Summary of Young's modulus and Poisson's ratio across crystals that contain aluminium

Below are 9 crystals that contain aluminium with their Young's modulus and Poisson's ratio. All values were calculated with SevenNet-l3i5 in SevenNet 0.13.0.

```
crystal	Young's modulus (GPa)	Poisson's ratio
Al3Ga3SbAs5 (P3m1)	72.11	0.30
CaScAl4 (Pmma)	83.39	0.29
V3Al3N8 (Pm)	104.17	0.34
Mn3AlNi4 (Im-3m)	107.44	0.39
ScAlGaN3 (Cm)	180.21	0.32
MgAl4CdO8 (F-43m)	197.93	0.32
CdAl2O4 (Imma)	200.17	0.32
ScTa2AlO8 (P2)	202.84	0.32
Ce2TiAlO6 (P4/mmm)	238.92	0.28
```

Of all the crystals here, Ce2TiAlO6 has the highest Young's modulus (238.92 GPa) and Al3Ga3SbAs5 the lowest (72.11 GPa). I can't see any clear relation between Young's modulus and Poisson's ratio in this table. Split the table into the 4 crystals that contain oxygen and the rest, and the mean Young's modulus is 209.97 GPa in the first group and 109.46 GPa in the second.